## Density of states near the Fermi level and defect formation energy for a set of point defects in crystals that contain carbon

The density of states near the Fermi level and defect formation energy of 13 point defects in crystals that contain carbon were obtained from PBEsol calculations run in VASP, and the results are tabulated here.

| crystal | crystal structure | defect | DOS within 0.4 eV of the Fermi level (states/eV per atom) | defect formation energy (eV) |
|---|---|---|---|---|
| TaNbC2 | P-6m2 | Ta-on-Nb antisite, cell of 36 atoms | 0.74 | -0.070 |
| TiNbC2 | R-3m | C vacancy, cell of 27 atoms | 0.28 | 0.321 |
| SiPb3C2 | – | Pb-on-Si antisite, sheet, cell of 24 atoms | 0.30 | 1.267 |
| TaNbW2C4 | P3m1 | W vacancy (site 1 of 2), cell of 31 atoms | 0.23 | 1.638 |
| Zr4Al2CN | P-3m1 | Al vacancy, cell of 31 atoms | 0.47 | 2.861 |
| Zr8C3N5 | Cm | C-on-N antisite (site 5 of 5), cell of 32 atoms | 0.26 | 2.169 |
| MoSiC2 | R3m | Mo interstitial, cell of 29 atoms | 0.41 | 2.166 |
| Si4Ge3C | R3m | C-on-Si antisite (site 2 of 4), cell of 32 atoms | 0.12 | 1.647 |
| NbW2CN2 | C2 | W-on-Nb antisite, cell of 24 atoms | 0.32 | 1.866 |
| Nb2PC | P6_3/mmc | Nb vacancy, cell of 31 atoms | 0.28 | 3.952 |
| Si6GeC5 | Cm | C vacancy (site 1 of 5), cell of 23 atoms | 0.09 | 0.995 |
| HfTi3CN | Amm2 | C-on-N antisite, cell of 24 atoms | 0.58 | 2.301 |
| Ge5C | I-4m2 | Ge vacancy (site 2 of 3), cell of 29 atoms | 0.13 | 0.458 |

Of the crystals in the table, the Nb vacancy in Nb2PC had the highest defect formation energy, at 3.952 eV, and the Ta-on-Nb antisite in TaNbC2 the lowest, at -0.070 eV. The density of states near the Fermi level and the defect formation energy appeared unrelated across the table. Energies of the defects, all neutral, were given for atoms exchanged with the pure elements.